A comparison of band gaps in crystals of space group R3m

Listed below are the band gaps of 9 crystals of space group R3m, as obtained from calculations at the LDA level with SIESTA. All structures were first relaxed using r2SCAN, and the present calculations were performed on these relaxed structures. The column for mean atomic mass is derived from the chemical formulae rather than from the calculations. Band gaps calculated with LDA are usually smaller than measured ones. It should be kept in mind that such calculations do not show whether every one of these crystals can be synthesised. Some are known only on paper.

```
crystal	band gap (eV)	mean atomic mass (u)
GaAl3N4	2.94	25.8
ScInO3	2.11	41.6
GaAlAs2	0.82	61.6
Al4CdAs4Te	0.65	64.8
B5SbAs3P	0.55	43.2
ZnCd4Te4Se	0.31	110.4
AlCu2Ir	0.00	86.6
Ga2In5N7	0.00	58.0
In3B2Sb3As2	0.00	88.1
```

An inverse relation between band gap and mean atomic mass is apparent. Crystals whose band gap is larger generally have a lower mean atomic mass, though not in every case. An exception is GaAlAs2. Its band gap (0.82 eV) is larger than that of B5SbAs3P (0.55 eV), yet its mean atomic mass, 61.6 u, is higher than the 43.2 u of B5SbAs3P. The comparison of Al4CdAs4Te with Ga2In5N7 gives a further exception. With 0.65 eV, the band gap of Al4CdAs4Te is larger than the 0.00 eV of Ga2In5N7, whereas the mean atomic mass of Al4CdAs4Te, at 64.8 u, is higher than that of Ga2In5N7, at 58.0 u.